The table lists 6 films with (100) faces. For each, it gives the mean nearest-neighbour distance, surface energy, band gap and work function. All values were calculated with r2SCAN+D4 in the unnamed plane-wave code.

```
crystal          crystal structure    film  mean nearest-neighbour distance (Å)  surface energy (J/m²)  band gap (eV)  work function (eV)
Sr2As(100)                  I4/mmm  11.9 Å                                3.181                   0.53           0.00                2.46
MgZn4O5(100)                  C2/m   8.7 Å                                1.974                   2.48           0.00                4.90
LaInO(100)                  P4/nmm   6.1 Å                                2.537                   0.84           0.00                2.81
Ga2AgAsSe2(100)              I-4m2  10.0 Å                                2.440                   0.62           0.00                4.50
Ba2Sr2P2O(100)              I4/mmm   7.2 Å                                2.760                   0.97           0.00                2.52
Th2Ga(100)                  I4/mcm  11.2 Å                                3.054                   1.69           0.00                2.80
```

The mean nearest-neighbour distance and the work function tend to move in opposite directions. A larger mean nearest-neighbour distance usually comes with a smaller work function. An exception is Th2Ga(100) compared with Ba2Sr2P2O(100). Its mean nearest-neighbour distance is larger: 3.054 Å versus 2.760 Å. Its work function is larger: 2.80 eV versus 2.52 eV. Sr2As(100) has the largest mean nearest-neighbour distance in the table, at 3.181 Å. MgZn4O5(100) has the smallest, at 1.974 Å.